This page collects calculated values of band gap, formation energy and volume per atom for 12 crystals of three elements. All calculations were carried out in VASP with r2SCAN+D3(BJ).

| crystal | structure | band gap (eV) | formation energy (eV/atom) | volume per atom (Å³) |
|---|---|---|---|---|
| BeCu3Te4 | P-43m | 0.00 | −0.112 | 23.831 |
| SnTeSe | P3m1 | 0.00 | −0.262 | 29.055 |
| Sn2TeSe3 | P-3m1 | 0.00 | −0.348 | 27.767 |
| BiSb3S6 | Cm | 1.30 | −0.349 | 25.550 |
| SrBi2S6 | P-31m | 0.20 | −0.457 | 27.579 |
| TaWSe4 | P-3m1 | 0.00 | −0.754 | 21.353 |
| W2SeS3 | P3m1 | 1.01 | −0.881 | 18.568 |
| AlB5N6 | P-6m2 | 2.98 | −0.902 | 10.108 |
| TiWS4 | Cm | 0.00 | −1.127 | 18.359 |
| CuGeO3 | Pmma | 0.94 | −1.388 | 11.675 |
| Hf2TiS6 | P-3m1 | 0.66 | −1.771 | 21.173 |
| HgSiF6 | P4/mmm | 0.00 | −2.207 | 18.096 |

Taken as a whole, the entries with a higher formation energy also show a larger volume per atom in most cases. AlB5N6 and Hf2TiS6 run counter to this tendency. AlB5N6 has the higher formation energy of the two, −0.902 eV/atom against −1.771 eV/atom, but a smaller volume per atom, 10.108 Å³ against 21.173 Å³. Averaged over the 3 crystals that contain tellurium, the formation energy is −0.241 eV/atom. The remaining crystals average −1.093 eV/atom.